### Surface energy and work function computed for films with (010) faces

For 16 films with (010) faces I have put together the surface energy and work function below. None of these numbers are measured. They come from PBE calculations run in VASP 6.6.1.

```
crystal,crystal structure,film,surface energy (J/m²),work function (eV)
ZrHf4N5(010),Immm,6.8 Å,1.44,2.28
Cu2GeSe3(010),Imm2,11.9 Å,0.23,4.78
Pt2SiGe(010),P2_1/m,5.5 Å,1.22,4.74
NbW2(010),Fmmm,11.4 Å,2.92,4.64
ZrNb2(010),Fmmm,4.9 Å,1.74,4.34
CoCuSi2(010),Pmc2_1,5.8 Å,1.56,4.04
W3MoSi8(010),Immm,7.9 Å,2.40,4.50
NbWSi4(010),Cmmm,4.0 Å,2.16,4.43
Ti2NiPtSi2(010),Pmc2_1,14.5 Å,2.40,4.12
Ca2CdPd(010),Amm2,4.2 Å,0.56,2.86
Zr2TiNbN4(010),C2/m,4.7 Å,2.51,3.24
Hf2TiCN2(010),Imm2,9.0 Å,1.45,2.76
NiCu4Ag(010),Cm,5.5 Å,1.40,4.60
PdSi(010),Pnma,6.9 Å,1.30,4.60
InAlSb2(010),Cm,11.5 Å,0.25,4.28
Ti3CoPd2Ge3(010),Amm2,17.2 Å,1.88,3.89
```

Of the crystals in the table, NbW2(010) has the highest surface energy (2.92 J/m²) and Cu2GeSe3(010) the lowest surface energy (0.23 J/m²). In this table the surface energy and the work function show no clear relation to each other. If you separate out the 3 crystals that contain tungsten, their mean surface energy is 2.49 J/m², compared with 1.38 J/m² for the rest.